# Table of mean nearest-neighbour distance, formation energy and Fermi velocity for crystals that contain tantalum

For 9 crystals that contain tantalum we computed the mean nearest-neighbour distance, formation energy and Fermi velocity with r2SCAN in VASP, and the results are collected in the table. The mean atomic mass is not a calculated property here. It is taken straight from the composition given by the formula.

| crystal | mean nearest-neighbour distance (Å) | mean atomic mass (u) | formation energy (eV/atom) | mean Fermi velocity (×10⁵ m/s) |
|---|---|---|---|---|
| ZrTaN2 (P-3m1) | 2.245 | 75.05 | -1.296 | 5.15 |
| TaVCO (P-6m2) | 2.056 | 64.98 | -0.951 | 3.10 |
| Ta2F (Fmmm) | 2.076 | 126.97 | -0.934 | 5.30 |
| TaVCN (P4/mmm) | 2.139 | 64.48 | -0.862 | 5.32 |
| HfTaC (P3m1) | 2.224 | 123.82 | -0.725 | 3.18 |
| ZrTaB2 (P4/mmm) | 2.364 | 73.45 | -0.581 | 8.14 |
| HfTaZnPt (P4mm) | 2.807 | 154.97 | -0.366 | 4.12 |
| Ta3Ru (P4/mmm) | 2.784 | 160.98 | -0.308 | 5.88 |
| TaPt (CsCl type) | 2.797 | 188.01 | -0.305 | 4.57 |

If you compare two crystals from the table, the one with the higher formation energy usually also has the larger mean nearest-neighbour distance. The tendency does not hold for Ta2F and ZrTaN2. The formation energy of Ta2F is higher, -0.934 eV/atom compared with -1.296 eV/atom, but its mean nearest-neighbour distance, 2.076 Å, is smaller than that of ZrTaN2, 2.245 Å. In the mean nearest-neighbour distance column the two ends are HfTaZnPt and TaVCO: HfTaZnPt has the largest mean nearest-neighbour distance with 2.807 Å, and TaVCO the smallest mean nearest-neighbour distance with 2.056 Å.